The effective hole mass and band gap reported here for 8 crystals that contain gallium are calculated values. They were obtained with VASP 6.6.1, using RPBE. Prior to these calculations, all structures had been relaxed with PBE. The mean atomic mass depends only on the chemical formula and is therefore not a result of the calculations.

```
crystal,structure,hole mass (mₑ),mean atomic mass (u),band gap (eV)
AlGaIn2O6,R3,1.7,42.23,2.05
AlGaIn2S6,R3,0.7,51.87,0.79
YSc2Ga2N5,R3m,0.7,38.83,0.93
AlGaS3,R3c,0.7,38.58,1.48
YSc3GaN5,R3m,0.6,36.35,0.41
Al2Ga6P7N,Pm,0.2,43.95,0.83
GaAlSb2,Cm,0.1,85.06,0.57
AlGaInAs3,Imm2,0.1,72.72,0.40
```

The effective hole masses and band gaps in the table are broadly correlated: crystals with a larger effective hole mass mostly show a larger band gap. An exception to this trend is AlGaIn2S6: its effective hole mass is larger than that of Al2Ga6P7N (0.7 mₑ vs 0.2 mₑ), yet its band gap is smaller (0.79 eV vs 0.83 eV). With 2.05 eV, AlGaIn2O6 has the largest band gap of all crystals in the table, whereas the band gap of AlGaInAs3 is smallest, at 0.40 eV.